### Values of maximum zone-centre phonon frequency without LO shift and minimum optical phonon frequency for crystals of space group R3m that contain phosphorus

The following table covers 10 crystals of space group R3m that contain phosphorus. It shows their calculated maximum zone-centre phonon frequency without LO shift and minimum optical phonon frequency, obtained with LDA in VASP.

<table>
<tr><th>crystal</th><th>max. phonon at Γ, no LO shift (cm⁻¹)</th><th>min. optical phonon at Γ (cm⁻¹)</th></tr>
<tr><td>YAlAsP</td><td>358</td><td>24.0</td></tr>
<tr><td>Al5SbAs3P</td><td>432</td><td>43.8</td></tr>
<tr><td>Al3In2As3P2</td><td>432</td><td>39.9</td></tr>
<tr><td>TiCdAsP</td><td>434</td><td>49.1</td></tr>
<tr><td>AlGa4As3P2</td><td>441</td><td>49.5</td></tr>
<tr><td>Al2In3AsP4</td><td>449</td><td>38.4</td></tr>
<tr><td>Al2PN</td><td>654</td><td>150.0</td></tr>
<tr><td>GaBP2</td><td>730</td><td>125.4</td></tr>
<tr><td>AlB3As2P2</td><td>757</td><td>90.0</td></tr>
<tr><td>B2PN</td><td>1005</td><td>293.5</td></tr>
</table>

Compare the columns for maximum zone-centre phonon frequency without LO shift and minimum optical phonon frequency. Where the maximum zone-centre phonon frequency without LO shift is higher, the minimum optical phonon frequency is mostly higher too. Not every pair fits. Compare Al2In3AsP4 (maximum zone-centre phonon frequency without LO shift 449 cm⁻¹, minimum optical phonon frequency 38.4 cm⁻¹) with Al5SbAs3P (maximum zone-centre phonon frequency without LO shift 432 cm⁻¹, minimum optical phonon frequency 43.8 cm⁻¹). The maximum zone-centre phonon frequency without LO shift is higher for Al2In3AsP4, and yet the minimum optical phonon frequency is lower. Of the crystals in the table, 7 contain arsenic. These have a mean minimum optical phonon frequency of 47.8 cm⁻¹. The other crystals have a mean of 189.6 cm⁻¹.